# Screening results: density, minimum optical phonon frequency and mean nearest-neighbour distance for crystals that contain magnesium

The table below lists the density, minimum optical phonon frequency and mean nearest-neighbour distance of 9 crystals that contain magnesium, all calculated with PET-MAD-S 1.6 in UPET.

| crystal | density (g/cm³) | min. optical phonon at Γ (cm⁻¹) | mean nearest-neighbour distance (Å) |
|---|---|---|---|
| MgGeN2 (P3m1) | 4.338 | 172.22 | 1.87 |
| SrMgF4 (R-3m) | 3.997 | −118.92 | 2.18 |
| MgCdSn3Se5 (Cm) | 5.802 | 26.59 | 2.81 |
| SrMgF4 (P4/mmm) | 4.010 | −59.14 | 2.27 |
| MgZn2 (cubic Laves) | 5.371 | 75.25 | 2.72 |
| LiMgHg (half-Heusler) | 6.146 | 123.94 | 2.73 |
| MgAl3B8 (Pmmm) | 3.102 | 230.84 | 1.94 |
| MgSe (wurtzite) | 3.250 | 60.41 | 2.58 |
| Mg6Te5Se (Cm) | 3.689 | 41.75 | 2.71 |

There is no clear link between the mean nearest-neighbour distance and the minimum optical phonon frequency in these results. The highest minimum optical phonon frequency belongs to MgAl3B8 and the lowest minimum optical phonon frequency to SrMgF4 (R-3m), with 230.84 cm⁻¹ and −118.92 cm⁻¹ respectively. The table lists the phonon frequencies, with imaginary frequencies written as negative numbers. An imaginary frequency means the structure would not stay in this form.